## Crystals of three elements: maximum zone-centre phonon frequency without LO shift and minimum optical phonon frequency

For 13 crystals of three elements, maximum zone-centre phonon frequency without LO shift and minimum optical phonon frequency were calculated with MACE at the MACE-MPA-0+D3(BJ) level, and the results are collected below. The column of mean atomic masses follows from each formula and needs no calculation.

| crystal | mean atomic mass (u) | max. phonon at Γ, no LO shift (cm⁻¹) | min. optical phonon at Γ (cm⁻¹) |
|---|---|---|---|
| NaCoO2 (R-3m) | 28 | 459.04 | 175.3 |
| PtSnS4 (P2/m) | 74 | 330.33 | 97.1 |
| Si7SnC8 (Cm) | 26 | 861.31 | 128.4 |
| SrZn2O3 (Immm) | 44 | 538.65 | 84.6 |
| ZnPb3O4 (I4mm) | 94 | 502.37 | 62.3 |
| AlGa2N3 (Imm2) | 35 | 703.25 | 160.1 |
| MgZnO2 (P3m1) | 30 | 524.73 | 127.4 |
| MgSnS2 (I4mm) | 52 | 319.66 | 54.3 |
| HfTiSe4 (I4_1/amd) | 90 | 295.90 | -35.5 |
| ScInO3 (P6_3/mmc) | 42 | 588.17 | 68.1 |
| AlGa5As6 (Cm) | 69 | 342.75 | 64.3 |
| Si3GeO8 (Cmmm) | 24 | 917.53 | 211.4 |
| YIn4N5 (Immm) | 62 | 511.19 | 91.2 |

As a rule, a higher mean atomic mass goes along with a lower maximum zone-centre phonon frequency without LO shift in this table. Against this trend, SrZn2O3 has a higher mean atomic mass than NaCoO2 (44 u and 28 u), but its maximum zone-centre phonon frequency without LO shift of 538.65 cm⁻¹ is higher than the 459.04 cm⁻¹ of NaCoO2. Where the phonon table shows a negative frequency, the frequency is in fact imaginary. This indicates that the structure is not stable in its present form.